Table of formation energy, density and mean nearest-neighbour distance: crystals that contain vanadium

Below are the formation energy, density and mean nearest-neighbour distance of 10 crystals that contain vanadium, as calculated using LDA in GPAW 26.7.0.

| crystal | structure | formation energy (eV/atom) | density (g/cm³) | mean nearest-neighbour distance (Å) |
|---|---|---|---|---|
| HfV2W3 | Cmmm | 0.030 | 15.29 | 2.5873 |
| VGa | P4/mmm | -0.219 | 7.58 | 2.6037 |
| VGe2 | I4/mmm | -0.224 | 7.79 | 2.6103 |
| VMoGe4 | Cmme | -0.241 | 8.50 | 2.6227 |
| VTe2 | CdI2 type | -0.325 | 7.48 | 2.6364 |
| TiVSi2 | Pmmm | -0.483 | 4.92 | 2.5194 |
| VW2MoSi8 | P4/mmm | -0.487 | 7.90 | 2.5467 |
| V2PC | P6_3/mmc | -0.803 | 5.67 | 2.1239 |
| V3Al3N8 | P-6 | -1.120 | 3.40 | 1.7581 |
| TiVPb2O6 | P4/mmm | -2.391 | 8.87 | 2.0726 |

The data suggest that the formation energy is generally higher for crystals with a larger mean nearest-neighbour distance. Compare VTe2 with HfV2W3: mean nearest-neighbour distance 2.6364 Å against 2.5873 Å, formation energy -0.325 eV/atom against 0.030 eV/atom. Here the larger mean nearest-neighbour distance comes with a lower formation energy, contrary to the tendency. The largest mean nearest-neighbour distance belongs to VTe2 (2.6364 Å) and the smallest to V3Al3N8 (1.7581 Å).